**Results for elastic constant C11, elastic constant C12, density and maximum zone-centre phonon frequency without LO shift of crystals of space group P-31m**

The table below lists the elastic constant C11, elastic constant C12, density and maximum zone-centre phonon frequency without LO shift of 14 crystals of space group P-31m. All values were calculated with PET-OMat-S using UPET 0.3.1.

```
crystal   C11 (GPa)  C12 (GPa)  density (g/cm³)  max. phonon at Γ, no LO shift (cm⁻¹)
ZrW5N6       567.14        247            14.40                                 582.4
Pd2Pt7       298.02        198            18.76                                 183.3
Pd2Ir7       502.42        195            19.62                                 196.9
La2MoO6      218.19        148             5.82                                 715.9
Zr10Al7       89.33        140             5.23                                 296.3
CdP2O6       402.21        133             4.94                                 871.5
PdAs2O6      299.75        131             5.85                                 677.7
In2MoO6      295.19        131             6.37                                 733.8
Mn2Ir7       483.13        122            19.01                                 247.4
CaIr2O6      208.72        114             7.21                                 618.0
FeCo8Ni3     292.15        113             8.94                                 274.1
SrPt2O6      173.04        100             7.25                                 614.4
SrAs2O6      258.36        100             4.74                                 708.6
Zr10Ge7      226.85         77             7.06                                 268.4
```

Crystals with a higher maximum zone-centre phonon frequency without LO shift tend to have a lower density. Comparison of ZrW5N6 with Zr10Ge7 shows a departure from this pattern. The maximum zone-centre phonon frequency without LO shift of ZrW5N6 is higher (582.4 cm⁻¹ compared with 268.4 cm⁻¹), whereas its density is higher (14.40 g/cm³ compared with 7.06 g/cm³). Among the crystals listed, Pd2Ir7 has the highest density, at 19.62 g/cm³, whereas the lowest density, 4.74 g/cm³, belongs to SrAs2O6.